### Calculated density of states near the Fermi level, change in volume per atom and distance to the site's neighbours for lead-doped crystals

For 7 lead-doped crystals I calculated the density of states near the Fermi level, change in volume per atom and distance to the site's neighbours with PBE, using VASP. The results are in the table.

```
crystal    crystal structure                      defect  DOS within 0.4 eV of the Fermi level (states/eV per atom)  change in volume (%)  mean distance to neighbours (Å)
Al4CuPt                 I422  Pb-doped, cell of 24 atoms                                                        0.4                  3.28                           3.1343
Ti2SnC              P6_3/mmc  Pb-doped, cell of 32 atoms                                                        0.5                  0.58                           3.0889
Tl6BiSb5               P-4m2  Pb-doped, cell of 24 atoms                                                        0.2                  1.02                           2.9995
Al                  P6_3/mmc  Pb-doped, cell of 36 atoms                                                        0.4                  3.11                           2.9937
LiIn2Ru              Heusler  Pb-doped, cell of 32 atoms                                                        0.5                  0.71                           2.8378
WMoSi3Ge                P4mm  Pb-doped, cell of 24 atoms                                                        0.2                  3.25                           2.7999
ZrHfTi2N4               Cmmm  Pb-doped, cell of 32 atoms                                                        0.4                  3.07                           2.3488
```

Set side by side, the densities of states near the Fermi level and distances to the site's neighbours of these crystals show no clear pattern. Of all entries, Pb-doped Al4CuPt comes out with the largest distance to the site's neighbours (3.1343 Å). The smallest distance to the site's neighbours is that of Pb-doped ZrHfTi2N4, at 2.3488 Å.